Calculated maximum atomic spin moment, defect formation energy, outward shift of the neighbours and maximum shift of a host atom of point defects in crystals that contain nickel

This table collects the maximum atomic spin moment, defect formation energy, outward shift of the neighbours and maximum shift of a host atom of 13 point defects in crystals that contain nickel. Each value was calculated in the unnamed code with PBEsol.

| crystal | crystal structure | defect | max. spin moment of an atom (μB) | defect formation energy (eV) | mean outward shift of neighbours (Å) | max. shift of a host atom (Å) |
|---|---|---|---|---|---|---|
| Mn2Ni5Pt | P4/mmm | Pt vacancy, cell of 31 atoms | 3.190 | 2.56 | −0.1 | 0.10 |
| Fe7Ni | Cmmm | Ni vacancy, cell of 31 atoms | 2.482 | 1.96 | −0.1 | 0.09 |
| NaNiO2 | C2/m | O vacancy, cell of 35 atoms | 0.945 | 2.32 | 0.0 | 0.25 |
| FeNi | Fmmm | Ni vacancy (next to 7 Fe and 5 Ni), cell of 31 atoms | 2.693 | 1.92 | 0.0 | 0.08 |
| MnCo4Ni3 | P-4m2 | Mn vacancy, cell of 31 atoms | 2.800 | 2.03 | 0.0 | 0.09 |
| Ti2CoNiO6 | R3 | Co-on-Ti antisite (site 1 of 2), cell of 40 atoms | 2.491 | 6.13 | 0.0 | 0.12 |
| CoNiPd | P3m1 | Pd vacancy, cell of 26 atoms | 1.915 | 1.42 | 0.0 | 0.06 |
| Fe6Co3Ni2Pd | Cmmm | Ni-on-Fe antisite (next to 4 Co, 4 Fe and 4 Ni), cell of 24 atoms | 2.675 | −0.19 | 0.0 | 0.03 |
| FeNi6Pt | P4/mmm | Fe-on-Ni antisite (next to 8 Ni and 4 Pt), cell of 32 atoms | 2.794 | −0.20 | 0.0 | 0.01 |
| Co5Ni4 | I4/mmm | Co vacancy (next to 8 Co and 4 Ni), cell of 26 atoms | 1.737 | 1.88 | 0.0 | 0.03 |
| Na2NiO2 | Immm | Na-on-Ni antisite, cell of 35 atoms | 0.159 | 0.36 | 0.3 | 0.29 |
| Fe2Ni3Pt3 | Pmm2 | Fe vacancy (site 1 of 2), cell of 31 atoms | 3.045 | 1.57 | 0.0 | 0.03 |
| LiNiSO | P3m1 | O vacancy, cell of 35 atoms | 0.425 | 2.19 | 0.2 | 0.39 |

Among these crystals, the O vacancy in LiNiSO has the largest maximum shift of a host atom, at 0.39 Å, and the Fe-on-Ni antisite in FeNi6Pt the smallest, at 0.01 Å. For most pairs of crystals, the one with the larger maximum shift of a host atom also has the higher defect formation energy. The comparison of the Na-on-Ni antisite in Na2NiO2 with the Ni vacancy in Fe7Ni departs from the trend: the maximum shift of a host atom is 0.29 Å for the Na-on-Ni antisite in Na2NiO2 and 0.09 Å for the Ni vacancy in Fe7Ni, but the defect formation energy is 0.36 eV and 1.96 eV, so the Na-on-Ni antisite in Na2NiO2 has the lower value. Averaged over the 4 crystals that contain oxygen, the maximum shift of a host atom is 0.26 Å. For the remaining crystals the mean is 0.06 Å. The defects are neutral, and their energies refer to atoms exchanged with the pure elements.